The table holds calculated minimum direct gaps for 6 crystals of space group P2_1/c. The method was TASK, and the program was GPAW 26.7.0. Structure relaxation was done earlier, with r2SCAN+D3(BJ). The mean atomic mass needs no calculation of the crystal. The formula is enough.

| crystal | mean atomic mass (u) | minimum direct gap (eV) |
|---|---|---|
| P2S3 | 32 | 2.87 |
| As2S3 | 49 | 2.87 |
| CdH6C2 | 16 | 5.34 |
| H3C4S | 10 | 3.15 |
| AuCl3 | 76 | 1.66 |
| ZnH6C2 | 11 | 6.17 |

Sort the crystals by mean atomic mass. The minimum direct gap then mostly falls. So a higher mean atomic mass tends to mean a smaller minimum direct gap. CdH6C2 has a higher mean atomic mass than H3C4S (16 u against 10 u). Yet its minimum direct gap is larger: 5.34 eV against 3.15 eV. On average, the minimum direct gap is 4.89 eV for the crystals that contain carbon, of which there are 3. It is 2.47 eV for the rest. ZnH6C2 has the largest minimum direct gap in the table, 6.17 eV. The smallest minimum direct gap belongs to AuCl3, with 1.66 eV.